**Effective hole mass, density and effective electron mass of crystals that contain lanthanum**

In this section we compare 9 crystals that contain lanthanum. With r2SCAN in the unnamed plane-wave code, we calculate their effective hole mass, density and effective electron mass, which the table lists.

```
crystal      structure  hole mass (mₑ)  density (g/cm³)  electron mass (mₑ)
LaNb2InO7        I-4m2             1.6             5.18               0.546
LaScSe3           Pnma             0.4             5.38               0.868
LaAl2FeO6        I-42m             1.0             5.69               2.182
LaTiNO2           Pmma             0.5             6.29               0.506
La2GaAg3O6        C2/m             1.5             6.39               0.628
LaGa2BiO6        P-3m1             2.4             7.01               0.530
LaLuAl2O6          R32             1.0             7.37               1.543
La4ZrHf3O14       R-3m             0.8             7.45               2.634
La3Au3As4        I-43d             1.2             9.13               0.196
```

For this set of crystals, knowing the effective hole mass tells us little about the density.

Calculations of this kind do not show whether all of these crystals can be made, and some of them exist only on paper.